**Crystals of space group I4mm: mean nearest-neighbour distance and density**

We calculated mean nearest-neighbour distance and density for 18 crystals of space group I4mm. The method was r2SCAN. The program was the unnamed code. The results are listed below.

| crystal | mean nearest-neighbour distance (Å) | density (g/cm³) |
|---|---|---|
| WSiO5 | 1.71 | 4.73 |
| WGeO5 | 1.80 | 4.99 |
| WSnO5 | 1.85 | 4.91 |
| HfMoO5 | 1.86 | 4.41 |
| BaTi2PbO6 | 2.03 | 6.84 |
| HfTiPb2O6 | 2.05 | 9.15 |
| BaSrTi2O6 | 2.08 | 5.55 |
| SrLaCuO4 | 2.11 | 6.41 |
| HfNbVN3 | 2.11 | 9.54 |
| Ba3SrNb2Al2O12 | 2.12 | 6.10 |
| TiTaNbC3 | 2.17 | 9.11 |
| GaBiTeO2 | 2.35 | 8.29 |
| Al6CoCuMo | 2.46 | 4.31 |
| AlIn2SbP2 | 2.60 | 5.24 |
| La4SnPb3O4 | 2.65 | 7.82 |
| CuAg2Mo2 | 2.67 | 10.26 |
| BaAl2AuGe | 2.76 | 6.81 |
| Cs2SnI5Br | 3.11 | 4.52 |

The density ranges from 4.31 g/cm³ for Al6CoCuMo to 10.26 g/cm³ for CuAg2Mo2. No clear trend links mean nearest-neighbour distance and density in these data.